This table holds 14 films with (001) faces. Its columns give the surface energy, work function and density of states near the Fermi level. All values came from PBEsol calculations in CP2K.

| crystal | crystal structure | film | surface energy (J/m²) | work function (eV) | DOS within 0.2 eV of the Fermi level (states/eV per atom) |
|---|---|---|---|---|---|
| Ta4GaSe8(001) | F-43m | 15.5 Å | 0.4 | 4.7 | 0.369 |
| AlAs(001) | rock salt | 10.5 Å | 0.5 | 5.1 | 0.383 |
| Zn2Al3(001) | C2/m | 17.9 Å | 1.1 | 4.4 | 0.334 |
| IrWO4(001) | P2_1/c | 7.8 Å | 1.4 | 4.9 | 0.449 |
| LaMnSi2(001) | Cmcm | 6.0 Å | 1.5 | 3.6 | 0.508 |
| Ti2WGe6(001) | C222 | 20.1 Å | 1.6 | 3.9 | 0.517 |
| GaPd2(001) | Pnma | 7.8 Å | 1.7 | 4.6 | 0.339 |
| RhSi(001) | P2_1/c | 10.2 Å | 1.9 | 4.9 | 0.309 |
| Ni2Si(001) | Pnma | 10.5 Å | 2.4 | 4.5 | 0.442 |
| NbV2Si6(001) | C222 | 6.4 Å | 2.5 | 4.4 | 0.955 |
| Nb(001) | bcc | 4.9 Å | 2.5 | 3.8 | 0.914 |
| TaSi2(001) | Fddd | 8.7 Å | 2.5 | 4.6 | 0.760 |
| CoWP(001) | Pnma | 10.0 Å | 2.9 | 4.4 | 0.644 |
| Hf2NbN3(001) | Immm | 4.7 Å | 3.1 | 3.8 | 0.658 |

Hf2NbN3(001) had the highest surface energy in the table, 3.1 J/m². Ta4GaSe8(001) had the lowest, 0.4 J/m². We saw a tendency in the table. Where the surface energy was higher, the density of states near the Fermi level was mostly higher too. An exception appeared with RhSi(001). Its surface energy of 1.9 J/m² exceeded the 0.5 J/m² of AlAs(001). Its density of states near the Fermi level of 0.309 states/eV per atom was nonetheless lower than that of AlAs(001), which was 0.383 states/eV per atom. Another case went against the trend. We compared GaPd2(001) with IrWO4(001). The surface energy was higher for GaPd2(001) (1.7 J/m² against 1.4 J/m²). The density of states near the Fermi level of GaPd2(001) was lower than that of IrWO4(001), though (0.339 states/eV per atom against 0.449 states/eV per atom). The 3 crystals that contain niobium had a mean surface energy of 2.7 J/m². The others averaged 1.6 J/m².